**The mean nearest-neighbour distance, net spin moment per atom and density of crystals of space group Imm2**

The mean nearest-neighbour distance, net spin moment per atom and density of 14 crystals of space group Imm2 were calculated with PBEsol by means of VASP 6.6.1. The values are reported in the table below. The mean atomic mass is included for comparison. It is obtained from the formula rather than from the calculations.

```
crystal       mean nearest-neighbour distance (Å)  net moment per atom (μB)  density (g/cm³)  mean atomic mass (u)
Mn2PbTe2Se                                 2.6761                     1.657              5.5                 108.5
CrCd2Ge2                                   2.6167                     0.726              6.7                  84.4
FeCoNiPt                                   2.5100                     1.328             12.9                  92.1
MnZnCdSe3                                  2.5025                     0.833              5.2                  78.3
CoCu3Ag                                    2.4931                     0.310              9.7                  71.5
Fe2CoNi                                    2.4345                     1.647              8.9                  57.3
RbDyPdO3                                   2.1277                     0.833              7.7                  67.1
HfIn2Cu2SnO8                               2.0444                     0.025              7.3                  55.9
V4Co4N                                     2.0089                     0.124              7.8                  50.4
Zn3CuO4                                    1.9856                     0.125              6.0                  40.5
HfTi2TaO8                                  1.9841                     0.081              7.2                  48.6
Zn2CoO3                                    1.9518                     0.000              5.6                  39.6
HfTi2VO8                                   1.9384                     0.083              5.9                  37.8
Mg2Co3O5                                   1.9289                     0.898              4.5                  30.5
```

The values of the mean nearest-neighbour distance extend from 1.9289 Å, obtained for Mg2Co3O5, up to 2.6761 Å, obtained for Mn2PbTe2Se. In general, a higher mean atomic mass is accompanied by a larger mean nearest-neighbour distance, although the relation is not strict. Comparison of FeCoNiPt with CrCd2Ge2 shows a departure from this pattern. The mean atomic mass of FeCoNiPt is higher (92.1 u compared with 84.4 u), whereas its mean nearest-neighbour distance is smaller (2.5100 Å compared with 2.6167 Å).